The table below lists the mean nearest-neighbour distance, lattice parameter c and formation energy of 18 crystals of space group Pmn2_1 that contain silicon, all calculated with r2SCAN in GPAW 26.7.0.

| crystal | mean nearest-neighbour distance (Å) | c (Å) | formation energy (eV/atom) |
|---|---|---|---|
| ZrHfSi2 | 2.592 | 5.274 | −0.92 |
| TiPdSiGe | 2.546 | 5.142 | −0.41 |
| Pd2SiSn | 2.541 | 6.287 | −0.48 |
| Pt2SiSn | 2.540 | 6.126 | −0.58 |
| ZrTiSi2 | 2.536 | 5.171 | −0.88 |
| Ti2SiGe | 2.520 | 5.052 | −0.70 |
| ZrIr2MoSi2 | 2.498 | 7.329 | −0.88 |
| Ti2PdPtSi2 | 2.480 | 7.376 | −0.96 |
| TaIr2MoSi2 | 2.451 | 7.196 | −0.72 |
| PtRuSiGe | 2.446 | 6.448 | −0.55 |
| Si3Sn | 2.406 | 6.980 | 0.10 |
| TiCoSiGe | 2.401 | 4.959 | −0.33 |
| PdIrSi2 | 2.395 | 6.075 | −0.65 |
| NiRuSiGe | 2.363 | 6.291 | −0.44 |
| NiIrSi2 | 2.352 | 5.893 | −0.63 |
| NiPtSi2 | 2.350 | 5.814 | −0.55 |
| Cu2HgSiO4 | 1.809 | 5.742 | −1.29 |
| CdCu2SiO4 | 1.798 | 5.658 | −1.48 |

The largest lattice parameter c in the table belongs to Ti2PdPtSi2, at 7.376 Å, and the smallest to TiCoSiGe, at 4.959 Å. Knowing the lattice parameter c of a crystal here tells us little about its mean nearest-neighbour distance.